For 21 crystals of four elements, the table gives the minimum direct gaps as obtained from revPBE calculations carried out with SIESTA 5.4.2. These calculations start from structures relaxed with PBEsol, not with the method used for the properties themselves. The mean atomic mass in the table is not a result of the calculations but follows directly from the chemical formula.

```json
[
  {"crystal": "Sr2ZrPbO6 (P4/mmm)", "mean atomic mass (u)": 57, "minimum direct gap (eV)": 1.19},
  {"crystal": "Cs2Pb2I3Br3 (Pmm2)", "mean atomic mass (u)": 130, "minimum direct gap (eV)": 1.49},
  {"crystal": "TaPb2AsO6 (Amm2)", "mean atomic mass (u)": 77, "minimum direct gap (eV)": 1.53},
  {"crystal": "Ba2TaAlO6 (P4/mmm)", "mean atomic mass (u)": 58, "minimum direct gap (eV)": 1.34},
  {"crystal": "ZnHgTeSe (R3m)", "mean atomic mass (u)": 118, "minimum direct gap (eV)": 0.17},
  {"crystal": "TiSnPb2O6 (P4mm)", "mean atomic mass (u)": 68, "minimum direct gap (eV)": 2.22},
  {"crystal": "Ba2TiSnO6 (P4/mmm)", "mean atomic mass (u)": 54, "minimum direct gap (eV)": 2.85},
  {"crystal": "AlB2AsP2 (Imm2)", "mean atomic mass (u)": 31, "minimum direct gap (eV)": 0.36},
  {"crystal": "Sc3AlIn2N6 (C2/m)", "mean atomic mass (u)": 40, "minimum direct gap (eV)": 1.41},
  {"crystal": "ZrTiPb2O6 (Amm2)", "mean atomic mass (u)": 65, "minimum direct gap (eV)": 2.26},
  {"crystal": "ZrTi2Pb3O9 (Pmm2)", "mean atomic mass (u)": 64, "minimum direct gap (eV)": 2.30},
  {"crystal": "TiSi4GeN8 (F-43m)", "mean atomic mass (u)": 25, "minimum direct gap (eV)": 3.23},
  {"crystal": "Cs2Pb2Br3Cl3 (Pmm2)", "mean atomic mass (u)": 103, "minimum direct gap (eV)": 1.85},
  {"crystal": "ZrHfTi2O8 (I-4)", "mean atomic mass (u)": 41, "minimum direct gap (eV)": 3.35},
  {"crystal": "YAl3Ga2N6 (P3m1)", "mean atomic mass (u)": 33, "minimum direct gap (eV)": 1.20},
  {"crystal": "Y2Sc5GaN8 (P4/mmm)", "mean atomic mass (u)": 37, "minimum direct gap (eV)": 0.16},
  {"crystal": "TiSnPb2O6 (Amm2)", "mean atomic mass (u)": 68, "minimum direct gap (eV)": 2.26},
  {"crystal": "ZrHfGe2O8 (I-4)", "mean atomic mass (u)": 45, "minimum direct gap (eV)": 4.21},
  {"crystal": "BaSrZr2O6 (P4/mmm)", "mean atomic mass (u)": 50, "minimum direct gap (eV)": 3.53},
  {"crystal": "AlGaInAs3 (Cm)", "mean atomic mass (u)": 73, "minimum direct gap (eV)": 0.81},
  {"crystal": "Cs2Pb2Br3F3 (Pmm2)", "mean atomic mass (u)": 98, "minimum direct gap (eV)": 3.05}
]
```

Of the crystals listed, ZrHfGe2O8 has the largest minimum direct gap, 4.21 eV, and Y2Sc5GaN8 the smallest, 0.16 eV. No clear trend links the mean atomic mass to the minimum direct gap among the entries listed.